**Computed values of maximum zone-centre phonon frequency without LO shift, volume per atom and formation energy for crystals that contain lithium**

The table below lists the maximum zone-centre phonon frequency without LO shift, volume per atom and formation energy of 9 crystals that contain lithium, as I calculated them with PET-OMat-S in UPET 0.3.1.

| crystal | max. phonon at Γ, no LO shift (cm⁻¹) | volume per atom (Å³) | formation energy (eV/atom) |
|---|---|---|---|
| LiAg2BN2 (I4/mmm) | 1661.91 | 14.2 | 0.14 |
| Li6NCl3 (I4/m) | 671.07 | 15.8 | -1.32 |
| LiAlS2 (P3m1) | 554.13 | 20.1 | -1.15 |
| Li6BiN (P-6m2) | 552.31 | 15.4 | -0.23 |
| LiGaSe2 (I-42d) | 332.55 | 24.1 | -0.92 |
| LiMgCdPd (F-43m) | 330.70 | 17.3 | -0.46 |
| Li4InAuPb2 (R-3m) | 312.98 | 19.4 | -0.34 |
| RbLi4La (P6/mmm) | 285.96 | 35.9 | 0.22 |
| LiBr (rock salt) | 143.56 | 20.9 | -1.66 |

No crystal here has a volume per atom above that of RbLi4La (35.9 Å³) or below that of LiAg2BN2 (14.2 Å³). The maximum zone-centre phonon frequency without LO shift and the volume per atom tend to move in opposite directions, with some exceptions.

One deviation concerns LiAlS2 and LiMgCdPd: with 554.13 cm⁻¹ against 330.70 cm⁻¹, LiAlS2 has the higher maximum zone-centre phonon frequency without LO shift, yet its volume per atom, 20.1 Å³, is larger than the 17.3 Å³ of LiMgCdPd. I split the table into the 3 crystals that contain nitrogen and the others. The mean volume per atom is 15.1 Å³ for the first group and 22.9 Å³ for the second.